## Crystals of space group P2_1/m that contain selenium: band gap, lattice parameter b and lattice parameter a

For this exercise, 9 crystals of space group P2_1/m that contain selenium were calculated with optB88-vdW in CP2K, and the table gives their band gap, lattice parameter b and lattice parameter a. The mean atomic mass is not a result of the calculations. It follows directly from the chemical formula.

```
crystal   band gap (eV)  mean atomic mass (u)  b (Å)  a (Å)
Mo2Te3Se           0.00                108.95  3.493   6.37
GeSeS              0.00                 61.22  3.584   5.98
Ti2Te3Se           0.00                 92.92  3.753   6.53
W2Te3Se            0.00                138.24  3.502   6.32
Re2Te3Se           0.00                139.03  3.523   6.26
ZrSeS              0.57                 67.42  3.745   6.10
SnSeS              0.61                 76.58  3.849   5.99
HfSeS              0.80                 96.51  3.704   6.12
Mo2SeS3            0.83                 61.18  3.243   5.61
```

If we order the crystals by lattice parameter a, the mean atomic mass mostly increases along the list as well. Check Ti2Te3Se and Re2Te3Se for yourself. Ti2Te3Se has the larger lattice parameter a (6.53 Å, against 6.26 Å for Re2Te3Se), yet its mean atomic mass (92.92 u) is lower than that of Re2Te3Se (139.03 u). A mean lattice parameter a of 5.96 Å is found for the 5 crystals that contain sulfur, and one of 6.37 Å for the rest. In this set, no crystal has a lattice parameter a above that of Ti2Te3Se (6.53 Å), and none has one below that of Mo2SeS3 (5.61 Å).